### Band gaps of crystals that contain antimony

The values of band gaps in this table are calculated, not measured. They come from HSE06 runs in PySCF for 12 crystals that contain antimony. Structures were relaxed beforehand with PBEsol. Mean atomic masses are taken from the formulas.

| crystal | structure | band gap (eV) | mean atomic mass (u) |
|---|---|---|---|
| NaSbF6 | Fm-3m | 7.1 | 32 |
| B4Sb2AsP | P3m1 | 0.9 | 49 |
| VFeSb | half-Heusler | 1.4 | 76 |
| K4AgAuSbAs | Cm | 1.5 | 82 |
| GaAlSb2 | P3m1 | 0.7 | 85 |
| In4SbAsP2 | P-4m2 | 0.4 | 90 |
| In3SbAs2 | P3m1 | 0.0 | 103 |
| GaIn2Sb2As | P3m1 | 0.0 | 103 |
| In4Sb3As | P-43m | 0.0 | 112 |
| Tl3SbS3 | R3m | 1.6 | 119 |
| KHgSb | P6_3/mmc | 0.0 | 120 |
| GaTlSb2 | P-4m2 | 0.0 | 129 |

In this table, the band gap tends to be smaller where the mean atomic mass is higher. Tl3SbS3 has a higher mean atomic mass than GaAlSb2, at 119 u against 85 u. Yet its band gap is larger, at 1.6 eV against 0.7 eV.